Listed here are 17 boron-doped crystals, each with its distance to the site's neighbours, density of states near the Fermi level and change in volume per atom as calculated in VASP 6.6.1 at the r2SCAN level.

```
crystal    crystal structure                     defect  mean distance to neighbours (Å)  DOS within 0.4 eV of the Fermi level (states/eV per atom)  change in volume (%)
Nb2InC              P6_3/mmc  B-doped, cell of 32 atoms                             2.22                                                       0.42                  0.48
Si3C                    R-3m  B-doped, cell of 32 atoms                             2.05                                                       0.10                  1.03
Si2GeC                  P3m1  B-doped, cell of 32 atoms                             2.05                                                       0.09                  0.48
Hf2TiCN2                P3m1  B-doped, cell of 24 atoms                             2.23                                                       0.27                  0.98
ZrHfC2                P4/mmm  B-doped, cell of 32 atoms                             2.38                                                       0.15                  0.64
Al4Ag3                I4/mmm  B-doped, cell of 35 atoms                             2.96                                                       0.32                  0.57
Zr3O                    R-3c  B-doped, cell of 32 atoms                             2.33                                                       0.62                  1.44
ZrN                rock salt  B-doped, cell of 32 atoms                             2.30                                                       0.31                  1.23
SiC                       Pm  B-doped, cell of 24 atoms                             1.94                                                       0.03                  0.72
HfNbCN                   R3m  B-doped, cell of 28 atoms                             2.27                                                       0.29                  1.05
TaSi4C5                 P3m1  B-doped, cell of 40 atoms                             2.04                                                       0.17                  0.58
Zr3HfCN3                P3m1  B-doped, cell of 32 atoms                             2.33                                                       0.26                  0.75
Cr23C6                 Fm-3m  B-doped, cell of 29 atoms                             2.13                                                       0.78                  0.67
Zr3CN2                 P-6m2  B-doped, cell of 36 atoms                             2.35                                                       0.25                  0.63
VC                 rock salt  B-doped, cell of 32 atoms                             2.12                                                       0.53                  0.52
Hf2Ti2CN3             P4/mmm  B-doped, cell of 32 atoms                             2.23                                                       0.34                  0.60
Hf4C3N                  R-3m  B-doped, cell of 32 atoms                             2.32                                                       0.13                  0.68
```

No clear trend links the distance to the site's neighbours to the density of states near the Fermi level in the data shown here. Taken as a group, the 4 crystals that contain silicon have a mean density of states near the Fermi level of 0.10 states/eV per atom, the others one of 0.36 states/eV per atom.